**Density of states near the Fermi level, formation energy and density of crystals that contain scandium**

The table below lists the density of states near the Fermi level, formation energy and density of 11 crystals that contain scandium, calculated with WC in Quantum ESPRESSO 7.5.

```
crystal            DOS within 0.2 eV of the Fermi level (states/eV per atom)  formation energy (eV/atom)  density (g/cm³)
ScInAg2 (Heusler)                                                      0.387                      −0.366              8.3
ScAlAg2 (Heusler)                                                      0.394                      −0.386              6.9
MgScAg2 (Heusler)                                                      0.663                      −0.320              6.4
La3ScO (Pm-3m)                                                         0.890                      −1.173              6.2
Sc3InO (Pm-3m)                                                         0.635                      −1.590              5.2
Sc3GaO (Pm-3m)                                                         0.579                      −1.622              4.6
Sc2Ge2B (I4/mmm)                                                       0.566                      −0.141              4.5
ScTiSi (P4/nmm)                                                        0.861                      −0.731              3.8
ScS (rock salt)                                                        0.508                      −2.024              3.7
Sc2BC2 (I4/mmm)                                                        0.368                      −0.649              3.6
LiSc (P4/mmm)                                                          1.161                       0.260              2.0
```

In this table, the density and the density of states near the Fermi level show no clear relation to each other. Among the 3 crystals that contain silver, the density of states near the Fermi level averages 0.481 states/eV per atom, while the others average 0.696 states/eV per atom.